Table of crystals that contain antimony with mean nearest-neighbour distance and maximum zone-centre phonon frequency without LO shift

For 13 crystals that contain antimony I calculated the mean nearest-neighbour distance and maximum zone-centre phonon frequency without LO shift with MACE-MPA-0, using MACE, and collected the results in the table below. Keep in mind that the mean atomic mass comes from the formula, not from the calculations.

| crystal | structure | mean atomic mass (u) | mean nearest-neighbour distance (Å) | max. phonon at Γ, no LO shift (cm⁻¹) |
|---|---|---|---|---|
| InSb | zinc blende | 118.3 | 2.863 | 171 |
| Fe2SbAsO6 | R3m | 40.4 | 1.921 | 695 |
| LaSbTe3 | P2_1/m | 128.7 | 2.939 | 153 |
| Al3B2Sb4As | Imm2 | 66.5 | 2.428 | 411 |
| Zr4CoIr3Sb4 | P-43m | 124.0 | 2.674 | 221 |
| MgAgSb | half-Heusler | 84.6 | 2.850 | 150 |
| AlBSbAs | Pmm2 | 58.6 | 2.258 | 414 |
| K4NbSbO6 | P3 | 38.9 | 2.206 | 753 |
| Ga3InSb4 | R3m | 101.4 | 2.705 | 196 |
| Cu3SbS4 | I-43m | 55.1 | 2.495 | 373 |
| InBSbAs | R3m | 80.6 | 2.275 | 466 |
| Al2InSb3 | Imm2 | 89.0 | 2.707 | 286 |
| TaNb3Sb4 | C2 | 118.3 | 2.806 | 223 |

As a rough rule, crystals with a higher maximum zone-centre phonon frequency without LO shift here tend to have a smaller mean nearest-neighbour distance, though not in every case. For Al2InSb3 and Zr4CoIr3Sb4, the maximum zone-centre phonon frequency without LO shift is 286 cm⁻¹ and 221 cm⁻¹, and the mean nearest-neighbour distance is 2.707 Å and 2.674 Å. Here the crystal with the higher maximum zone-centre phonon frequency without LO shift has the larger mean nearest-neighbour distance, against the tendency.